For 12 gallium-doped crystals, maximum gap near the Fermi level and distance to the site's neighbours were calculated with PBE using the unnamed plane-wave code. The results are given below.

| crystal | crystal structure | defect | max. gap near the Fermi level (eV) | mean distance to neighbours (Å) |
|---|---|---|---|---|
| SiO2 | P1 | Ga-doped, cell of 24 atoms | 5.131 | 1.8430 |
| BeF2 | P3_121 | Ga-doped, cell of 27 atoms | 3.693 | 1.9792 |
| Ba2ZrTiO6 | Amm2 | Ga-doped, cell of 40 atoms | 2.963 | 1.9542 |
| SnSiO4 | Cmmm | Ga-doped, cell of 24 atoms | 2.232 | 2.0007 |
| Mg3ZnO4 | P2/m | Ga-doped, cell of 32 atoms | 2.206 | 2.1316 |
| MgZn5S6 | Cm | Ga-doped, cell of 36 atoms | 1.928 | 2.4400 |
| ZnSnO3 | C2/m | Ga-doped, cell of 30 atoms | 1.438 | 1.9036 |
| SiGeSn2O8 | Cmm2 | Ga-doped, cell of 48 atoms | 1.378 | 2.0065 |
| MgGeP2 | Pna2_1 | Ga-doped, cell of 32 atoms | 1.330 | 2.3762 |
| AlInHgSe2S2 | C2 | Ga-doped, cell of 35 atoms | 1.253 | 2.4349 |
| VCr2AlO6 | R3 | Ga-doped, cell of 40 atoms | 0.640 | 2.0164 |
| Si2Ge | Cm | Ga-doped, cell of 24 atoms | 0.353 | 2.4282 |

- The largest distance to the site's neighbours in the table belongs to Ga-doped MgZn5S6 (2.4400 Å), the smallest to Ga-doped SiO2 (1.8430 Å).
- A larger distance to the site's neighbours mostly goes with a smaller maximum gap near the Fermi level in this table.
- Ga-doped MgZn5S6 and Ga-doped VCr2AlO6 do not follow this tendency. Ga-doped MgZn5S6 has the larger distance to the site's neighbours (2.4400 Å against 2.0164 Å), but its maximum gap near the Fermi level is larger (1.928 eV against 0.640 eV).
- The mean distance to the site's neighbours is 1.9794 Å among the 7 crystals that contain oxygen and 2.3317 Å among the rest.